# Mean nearest-neighbour distance, density, formation energy and density of states near the Fermi level, calculated for crystals of two elements

This brief covers 10 crystals of two elements. Their mean nearest-neighbour distance, density, formation energy and density of states near the Fermi level were calculated with PBEsol, run in CP2K 2026.2.

\begin{tabular}{lrrrr}
\hline
crystal & mean nearest-neighbour distance (Å) & density (g/cm³) & formation energy (eV/atom) & DOS within 0.2 eV of the Fermi level (states/eV per atom) \\
\hline
Si5C (P3m1) & 2.130 & 2.5 & 0.282 & 0.1 \\
Au5Sb (R32) & 2.884 & 16.7 & 0.064 & 0.3 \\
VSi3 (Pm-3n) & 2.437 & 4.2 & -0.022 & 0.5 \\
AlAg (P4/mmm) & 2.811 & 6.7 & -0.032 & 0.4 \\
Ta2Se5 (I4/mmm) & 2.435 & 4.6 & -0.147 & 0.5 \\
Pd3Se2 (R32) & 2.533 & 8.5 & -0.236 & 0.4 \\
Al4Pt (Ccce) & 2.537 & 5.7 & -0.373 & 0.3 \\
TiC (rock salt) & 2.151 & 5.0 & -0.942 & 0.1 \\
VP (NiAs type) & 2.375 & 5.2 & -0.945 & 0.6 \\
TiS (NiAs type) & 2.451 & 4.6 & -1.653 & 0.6 \\
\hline
\end{tabular}

The largest mean nearest-neighbour distance belongs to Au5Sb and the smallest mean nearest-neighbour distance to Si5C. As a tendency, a higher density goes with a larger mean nearest-neighbour distance. For TiC and VSi3 the order is different: TiC has the higher density (5.0 g/cm³ versus 4.2 g/cm³), while its mean nearest-neighbour distance (2.151 Å) is smaller than that of VSi3 (2.437 Å).